## Crystals with the bcc structure: lattice parameter a and density

Each row is one of 13 crystals with the bcc structure. The lattice parameter a and density come from calculations with MEAM. The program was LAMMPS 22 Jul 2025.

| crystal | a (Å) | density (g/cm³) |
|---|---|---|
| Ca | 4.413 | 1.5 |
| Y | 4.044 | 4.5 |
| Zr | 3.580 | 6.6 |
| Mg | 3.574 | 1.8 |
| Ti | 3.266 | 4.6 |
| Al | 3.227 | 2.7 |
| Ag | 3.208 | 10.9 |
| W | 3.164 | 19.3 |
| Rh | 3.064 | 11.9 |
| Pd | 3.044 | 12.5 |
| Fe | 2.864 | 7.9 |
| Cu | 2.851 | 9.1 |
| Ni | 2.795 | 8.9 |

Crystals with a higher density tend to have a smaller lattice parameter a. The rule is not strict. W and Ni break the pattern. With 19.3 g/cm³ against 8.9 g/cm³, W has the higher density. Its lattice parameter a of 3.164 Å is larger than the 2.795 Å of Ni. The density ranges from 1.5 g/cm³ for Ca to 19.3 g/cm³ for W.